Comparing maximum atomic spin moment and Fermi velocity across crystals of two elements

This table lists the maximum atomic spin moment and Fermi velocity of 16 crystals of two elements. The values were calculated with BLYP in SIESTA. A relaxation with PBEsol was done first. The calculations here use the resulting structures.

```
crystal             max. spin moment of an atom (μB)  mean Fermi velocity (×10⁵ m/s)
Fe3Ge (Cu3Au type)                               2.1                           2.648
VPt3 (Cu3Au type)                                1.5                           2.700
Fe3Si (Fm-3m)                                    2.4                           2.704
MnAl (CsCl type)                                 1.8                           2.721
Ti2Co (I4/mmm)                                   0.2                           2.798
NiPd (R-3m)                                      0.8                           2.944
FeO (rock salt)                                  3.6                           3.077
Co3Rh (Cu3Au type)                               1.6                           3.085
CoAg (R-3m)                                      1.7                           3.309
MnIr (CsCl type)                                 3.3                           3.389
NiPt (R-3m)                                      0.8                           3.415
NiCu (R-3m)                                      0.0                           3.465
CoCu3 (Cmmm)                                     1.3                           3.504
CoNi (R-3m)                                      1.6                           3.526
FeNi (R-3m)                                      2.4                           3.682
FePd (P4/mmm)                                    2.9                           4.648
```

The maximum atomic spin moment ranges from 0.0 μB for NiCu to 3.6 μB for FeO. The maximum atomic spin moment does not show a clear connection to the Fermi velocity here. The mean maximum atomic spin moment differs between two groups. It is 2.7 μB for the 5 crystals that contain iron. It is 1.3 μB for the others.